**Crystals of four elements: effective electron mass, band gap and effective hole mass**

This table gives the effective electron mass, band gap and effective hole mass of 10 crystals of four elements. The values come from r2SCAN calculations run in GPAW 26.7.0. The structures used here come from an earlier relaxation with PBEsol. The column with the mean atomic mass comes from the formula alone.

\begin{tabular}{lrrrrr}
\hline
crystal & structure & electron mass (mₑ) & band gap (eV) & mean atomic mass (u) & hole mass (mₑ) \\
\hline
Al3In2BN6 & P1 & 0.307 & 2.7 & 33.79 & 1.655 \\
Mg3Zn2CdS6 & P3m1 & 0.225 & 2.6 & 42.37 & 0.659 \\
Mg4TeSeS2 & P3m1 & 0.261 & 2.1 & 45.99 & 0.513 \\
Mg3Zn2CdSe6 & P3m1 & 0.159 & 1.9 & 65.83 & 0.508 \\
CsHfTlF6 & P3m1 & 1.024 & 6.4 & 69.97 & 2.885 \\
Cs2TeBrCl5 & I4mm & 0.591 & 2.6 & 72.29 & 1.751 \\
LaMg2Te3F & P-6m2 & 0.452 & 1.9 & 84.19 & 0.479 \\
Mg3Zn2CdTe6 & P3m1 & 0.148 & 1.7 & 90.14 & 0.399 \\
Cs2TeBr5Cl & I4mm & 0.449 & 2.2 & 92.04 & 1.393 \\
Pb4TeSeS2 & P3m1 & 0.237 & 1.1 & 137.44 & 0.428 \\
\hline
\end{tabular}

The effective electron mass and the effective hole mass tend to rise together. Where the effective electron mass is larger, the effective hole mass is mostly larger too. Against the trend, the effective hole mass of LaMg2Te3F is smaller than that of Mg3Zn2CdS6, at 0.479 mₑ against 0.659 mₑ. This holds although the effective electron mass of LaMg2Te3F is larger, at 0.452 mₑ against 0.225 mₑ. Pb4TeSeS2 and Mg3Zn2CdSe6 form one more exception. With 0.237 mₑ, Pb4TeSeS2 has a larger effective electron mass than Mg3Zn2CdSe6 with 0.159 mₑ. Even so, Pb4TeSeS2 has a smaller effective hole mass, at 0.428 mₑ against 0.508 mₑ.